The following table holds the mean nearest-neighbour distance, surface energy and work function of 12 films with (100) faces. All values come from calculations with LDA in VASP 6.6.1.

| crystal | crystal structure | film | mean nearest-neighbour distance (Å) | surface energy (J/m²) | work function (eV) |
|---|---|---|---|---|---|
| Rb2PdTe2(100) | Immm | 5.9 Å | 2.92 | 0.631 | 3.313 |
| TiSi(100) | Cmmm | 5.4 Å | 2.61 | 1.918 | 4.191 |
| Zr4ZnPt(100) | C2/m | 21.4 Å | 2.80 | 2.250 | 4.245 |
| Ta2NbAl9(100) | C2/m | 12.7 Å | 2.67 | 2.521 | 4.382 |
| LaPd2Sb2(100) | P4/nmm | 4.6 Å | 2.69 | 0.874 | 4.462 |
| TaAl2Ni(100) | I-4m2 | 5.6 Å | 2.57 | 2.207 | 4.545 |
| InPd2As(100) | Pmn2_1 | 5.3 Å | 2.49 | 1.282 | 4.718 |
| MoSnO4(100) | Cmmm | 6.6 Å | 1.97 | 0.816 | 4.777 |
| Cu3Sn(100) | Pmmn | 4.2 Å | 2.55 | 1.205 | 4.804 |
| WMoN2(100) | Pnnm | 7.3 Å | 2.09 | 2.512 | 4.877 |
| PtGe(100) | Pnma | 5.7 Å | 2.46 | 1.627 | 5.250 |
| VO2(100) | P4_2/mnm | 6.8 Å | 1.80 | 1.094 | 5.901 |

- The table shows a tendency for the work function to decrease as the mean nearest-neighbour distance increases.
- A case that does not fit is the comparison of LaPd2Sb2(100) (mean nearest-neighbour distance 2.69 Å, work function 4.462 eV) with TiSi(100) (mean nearest-neighbour distance 2.61 Å, work function 4.191 eV), where the larger mean nearest-neighbour distance is accompanied by a larger work function.
- The 3 crystals that contain palladium have a mean work function of 4.164 eV, and the others have one of 4.775 eV.